Here are 10 point defects in crystals that contain selenium with their defect formation energy and gap between filled and empty levels. Every value was computed with PBE+D3(BJ), and the runs were done in GPAW.

\begin{tabular}{lrrrr}
\hline
crystal & crystal structure & defect & defect formation energy (eV) & gap between filled and empty levels (eV) \\
\hline
W2SeS3 & P3m1 & S-on-Se antisite (site 1 of 2), cell of 36 atoms & -0.7 & 0.7 \\
Sn4Se3S5 & P3m1 & Se-on-Sn antisite (site 2 of 4), cell of 36 atoms & 1.8 & 0.6 \\
Al4Se3S & P3m1 & Al vacancy (site 1 of 4), cell of 31 atoms & 2.7 & 0.0 \\
Al8Se7S & Cm & S-on-Se antisite (site 1 of 7), cell of 32 atoms & -0.5 & 1.2 \\
Sb4Te5Se & R-3m & Sb interstitial, cell of 31 atoms & 2.3 & 0.0 \\
Sn4SeS7 & Pm & Se-on-S antisite (site 7 of 7), cell of 24 atoms & 0.3 & 0.8 \\
Hf2TiSe3S3 & P3m1 & Ti vacancy, cell of 35 atoms & 5.3 & 0.3 \\
BiSb3Te5Se & Cm & Sb vacancy (site 2 of 3), cell of 29 atoms & 2.1 & 0.0 \\
Al2SeS & R3m & Se-on-S antisite, cell of 28 atoms & 0.5 & 1.2 \\
WMoSe4 & P-6m2 & Mo-on-W antisite, cell of 24 atoms & -0.4 & 0.8 \\
\hline
\end{tabular}

For the 7 entries that contain sulfur, the mean gap between filled and empty levels comes to 0.7 eV, while the remaining crystals average 0.3 eV. Sorting the table by gap between filled and empty levels shows that the defect formation energy mostly goes the other way, so a larger gap between filled and empty levels tends to go with a lower defect formation energy. Not every crystal fits, though. The Se-on-S antisite in Al2SeS has a gap between filled and empty levels of 1.2 eV against 0.7 eV for the S-on-Se antisite in W2SeS3, but its defect formation energy, at 0.5 eV, is higher than the -0.7 eV of the S-on-Se antisite in W2SeS3. The Ti vacancy in Hf2TiSe3S3 and the Sb interstitial in Sb4Te5Se break the pattern as well: the Ti vacancy in Hf2TiSe3S3 has the larger gap between filled and empty levels (0.3 eV against 0.0 eV), yet its defect formation energy is higher than that of the Sb interstitial in Sb4Te5Se (5.3 eV against 2.3 eV).